Calculated defect formation energy, density of states near the Fermi level and maximum shift of a host atom for point defects in crystals that contain molybdenum

The unnamed code was used to calculate defect formation energy, density of states near the Fermi level and maximum shift of a host atom at the PBE level for 8 point defects in crystals that contain molybdenum, and the table reports the values obtained.

| crystal | crystal structure | defect | defect formation energy (eV) | DOS within 0.4 eV of the Fermi level (states/eV per atom) | max. shift of a host atom (Å) |
|---|---|---|---|---|---|
| MoP | WC type | P interstitial, cell of 37 atoms | 4.850 | 0.4 | 0.321 |
| W2MoSi6 | Fmmm | Si vacancy (next to 3 Mo, 5 Si and 2 W), cell of 26 atoms | 2.666 | 0.3 | 0.124 |
| WMoSi2Ge2 | Amm2 | Ge vacancy (next to 2 Ge, 2 Mo, 3 Si and 3 W), cell of 35 atoms | 1.654 | 0.3 | 0.235 |
| W3Mo5N8 | Cm | N vacancy (site 3 of 6), cell of 31 atoms | 1.555 | 0.4 | 0.125 |
| Mo3B2 | P4/mbm | H interstitial, cell of 31 atoms | 0.942 | 0.5 | 0.084 |
| NbMo | Cmmm | Nb-on-Mo antisite, cell of 32 atoms | 0.245 | 0.7 | 0.031 |
| W2MoN3 | R32 | N vacancy, cell of 23 atoms | −0.167 | 0.5 | 0.059 |
| Zr2NbMoC4 | C2/m | Zr-on-Nb antisite, cell of 32 atoms | −0.382 | 0.4 | 0.044 |

Crystals with a larger maximum shift of a host atom mostly have a higher defect formation energy as well. Compare the Ge vacancy in WMoSi2Ge2 (maximum shift of a host atom 0.235 Å, defect formation energy 1.654 eV) with the Si vacancy in W2MoSi6 (maximum shift of a host atom 0.124 Å, defect formation energy 2.666 eV). Here the crystal with the larger maximum shift of a host atom has the lower defect formation energy. The defects are neutral. Their energies refer to atoms exchanged with the pure elements.